For 6 crystals of space group Fm-3m I give here the formation energy, volume per atom and density. The values come from my own calculations with MACE-MPA-0, run in MACE. I did not calculate the mean atomic mass: it follows from the formula alone.

| crystal | mean atomic mass (u) | formation energy (eV/atom) | volume per atom (Å³) | density (g/cm³) |
|---|---|---|---|---|
| ZrSnPb2O6 | 72 | −2.04 | 14.42 | 8.29 |
| K3SbCl6 | 45 | −1.60 | 35.90 | 2.09 |
| Co6NiRuSi16 | 40 | −0.44 | 13.25 | 5.03 |
| Ni3Sb | 74 | −0.11 | 12.96 | 9.54 |
| YMg3 | 40 | −0.08 | 24.52 | 2.74 |
| VCr3 | 52 | −0.05 | 12.10 | 7.10 |

I find the largest volume per atom for K3SbCl6 and the smallest for VCr3, at 35.90 Å³ and 12.10 Å³ respectively. On the whole, the volume per atom is smaller where the density is higher. Compare ZrSnPb2O6 and Co6NiRuSi16. Although the density of ZrSnPb2O6 (8.29 g/cm³) is higher than that of Co6NiRuSi16 (5.03 g/cm³), the volume per atom of ZrSnPb2O6 (14.42 Å³) is larger than that of Co6NiRuSi16 (13.25 Å³). ZrSnPb2O6 has more volume per atom than Co6NiRuSi16 and is still denser. The reason is the mean atomic mass, 72 u for ZrSnPb2O6 against 40 u for Co6NiRuSi16.